This table brings together 7 films that contain germanium and their surface energy, electron affinity, minimum direct gap and ionisation energy. The numbers come from r2SCAN calculations run in GPAW 26.7.0.

| crystal | crystal structure | film | surface energy (J/m²) | electron affinity (eV) | minimum direct gap (eV) | ionisation energy (eV) |
|---|---|---|---|---|---|---|
| SiGeO4(001) | P-42_1m | 5.6 Å | 1.105 | 4.67 | 3.954 | 8.4 |
| TiGeO4(100) | P-42_1m | 4.6 Å | 0.955 | 4.96 | 3.561 | 8.5 |
| CsGeBr2Cl(010) | Cm | 16.0 Å | 0.092 | 3.20 | 2.602 | 5.8 |
| GeO2(101) | rutile | 7.3 Å | 1.857 | 5.05 | 2.570 | 7.6 |
| GeSnN2(010) | Ima2 | 7.7 Å | 1.164 | 3.34 | 2.104 | 4.8 |
| Ge3N4(0001) | P6_3/m | 4.6 Å | 2.384 | 5.61 | 0.726 | 6.3 |
| SiGe2C(11-20) | P3m1 | 7.1 Å | 0.758 | 4.55 | 0.684 | 4.8 |

As a rule of thumb, the electron affinity tends to be larger where the surface energy is higher. There are exceptions. GeSnN2(010) goes against this: its surface energy is higher than that of TiGeO4(100) (1.164 J/m² against 0.955 J/m²), yet its electron affinity is smaller (3.34 eV against 4.96 eV). Looking down the surface energy column, the largest value belongs to Ge3N4(0001) (2.384 J/m²) and the smallest to CsGeBr2Cl(010) (0.092 J/m²).